Volume per atom and band gap of crystals that contain lithium

Ran 8 crystals that contain lithium in VASP 6.6.1 with PBEsol. The table lists the resulting volume per atom and band gap.

```
crystal	structure	volume per atom (Å³)	band gap (eV)
NaLiSc2Te4	P4/mmm	25.479	0.00
Na3LiO2	R-3m	18.174	1.04
Li2Zn5Pt5	Cmm2	16.424	0.00
LiPt3B	P6/mmm	14.086	0.00
Li2PdC2	P-3m1	12.872	0.00
Na3LiGe8N12	Cm	12.003	2.56
SrLi2TaNbO7	I4mm	11.738	1.59
NaLi2F3	P2/m	9.625	7.50
```

Volume per atom and band gap tend to move in opposite directions here. There are exceptions. Na3LiO2 and Li2PdC2 go against this. Volume per atom: 18.174 Å³ for Na3LiO2, 12.872 Å³ for Li2PdC2. Band gap: 1.04 eV for Na3LiO2, 0.00 eV for Li2PdC2. So Na3LiO2 has the larger volume per atom but the larger band gap. Split the table. The 4 crystals that contain sodium have a mean band gap of 2.77 eV. The remaining ones have 0.40 eV. Measured band gaps are usually larger than those from PBEsol.